Density and lattice parameter c for crystals of space group P-3m1

The table below gives the density and lattice parameter c of 6 crystals of space group P-3m1, which I calculated with PBE+U in SIESTA.

```
crystal    density (g/cm³)  c (Å)
K2LiFeF6             2.826  5.115
Na2LiFeF6            2.834  5.025
Rb2LiFeF6            3.549  5.157
CsVMo2O8             3.674  7.948
Cs2LiFeF6            4.078  5.222
LiTl2FeF6            5.968  5.197
```

At the top end of density is LiTl2FeF6 with 5.968 g/cm³. At the bottom end is K2LiFeF6 with 2.826 g/cm³. Where the lattice parameter c is larger, the density tends to be higher too. The tendency does not hold for CsVMo2O8 and LiTl2FeF6. Although CsVMo2O8 has the larger lattice parameter c, 7.948 Å compared with 5.197 Å, its density of 3.674 g/cm³ is lower than the 5.968 g/cm³ of LiTl2FeF6. With lattice parameter c values of 5.115 Å and 5.197 Å, K2LiFeF6 and LiTl2FeF6 are almost equal in this respect, yet their density differs clearly: 2.826 g/cm³ against 5.968 g/cm³. In the series Na2LiFeF6 2.834 g/cm³, K2LiFeF6 2.826 g/cm³, Rb2LiFeF6 3.549 g/cm³, Cs2LiFeF6 4.078 g/cm³, the density goes up at some steps and down at others.